### Computed change in volume per atom and distance to the site's neighbours of point defects in crystals that contain tantalum

The table lists change in volume per atom and distance to the site's neighbours for 14 point defects in crystals that contain tantalum. We compute every value with LDA, running SIESTA.

```
crystal     crystal structure                                              defect  change in volume (%)  mean distance to neighbours (Å)
Ta2Mo2TeS7                 Cm                                            7.14% As                 0.291                            2.544
Ta2O5                    C2/c                                                5% N                 0.739                            1.943
ZrTaPb2O6              P4/mmm                                             16.7% N                -0.041                            2.059
ScTaSi2O8               I-4m2                                            16.7% Al                 1.255                            1.720
TaMoSeS3                 P3m1                                            16.7% As                 0.593                            2.558
Ta3MoSe8                   Cm                                             6.25% P                -0.516                            2.420
TaMoS4                  P-6m2  6.25% As, −1.2% biaxial strain in the (0001) plane                 0.891                            2.620
Ta                        bcc                                             6.25% Y                 2.680                            2.918
TaMoTe3S                 P3m1                                            8.33% Bi                -0.179                            2.886
TaCu3S4                 P-43m                          Cd-doped, cell of 32 atoms                 2.280                            2.542
Ta2NbN3                 P-62c                                               25% V                -2.923                            2.096
Ta4NbC5                  R-3m                                               25% W                -1.176                            2.178
TaNbP2                     Cm                                              25% Mo                -1.295                            2.476
TaNb4N5                  Amm2                                               20% C                 1.023                            2.215
```

Knowing the change in volume per atom of a crystal here tells us little about its distance to the site's neighbours. If we split the table, the 4 crystals that contain niobium average -1.093 % in change in volume per atom, while the rest average 0.799 %.